### Calculated distance to the site's neighbours, density of states near the Fermi level and substitution energy of point defects in crystals that contain silicon

The table below lists the distance to the site's neighbours, density of states near the Fermi level and substitution energy of 10 point defects in crystals that contain silicon, which I calculated with r2SCAN+D3(BJ)-ATM in the unnamed plane-wave code.

```
crystal,crystal structure,defect,mean distance to neighbours (Å),DOS within 0.4 eV of the Fermi level (states/eV per atom),substitution energy (eV)
TaSiC2,P3m1,"As-doped, cell of 48 atoms",2.233,0.14,1.57
WSiC2,P3m1,"Al-doped, cell of 48 atoms",1.997,0.32,0.03
Si2GeSnC2,Imm2,"Sb-doped, cell of 30 atoms",2.114,0.23,2.51
PdPtSi2,P2_1/m,"As-doped, −3% biaxial strain in the (010) plane, cell of 32 atoms",2.645,0.23,0.98
NbWSi2C4,P3m1,"N-doped, cell of 32 atoms",2.050,0.30,-1.65
ThCu2Si2,I4/mmm,"La-doped, cell of 25 atoms",3.170,0.25,-0.20
Si3Ge2C,Cm,"B-doped, cell of 36 atoms",1.685,0.06,0.47
Si4GeC3,Amm2,"Sn-doped, cell of 32 atoms",2.432,0.10,2.28
TaW2Si6,C2/m,"Sc-doped, cell of 45 atoms",2.687,0.20,0.83
NbSiC2,P6_3mc,"N-doped, cell of 32 atoms",1.976,0.36,-1.93
```

I find the highest density of states near the Fermi level for N-doped NbSiC2, at 0.36 states/eV per atom, and the lowest for B-doped Si3Ge2C, at 0.06 states/eV per atom. Where the substitution energy is higher, the density of states near the Fermi level is mostly lower. I would point to Sb-doped Si2GeSnC2 and B-doped Si3Ge2C as a case that goes against this. Although Sb-doped Si2GeSnC2 has the higher substitution energy (2.51 eV, compared with 0.47 eV), its density of states near the Fermi level (0.23 states/eV per atom) is higher than that of B-doped Si3Ge2C (0.06 states/eV per atom). Splitting the table into the 3 crystals that contain germanium and the rest, I find mean values of density of states near the Fermi level of 0.13 states/eV per atom and 0.26 states/eV per atom.

The defects are neutral, and their energies are for atoms exchanged with the pure elements.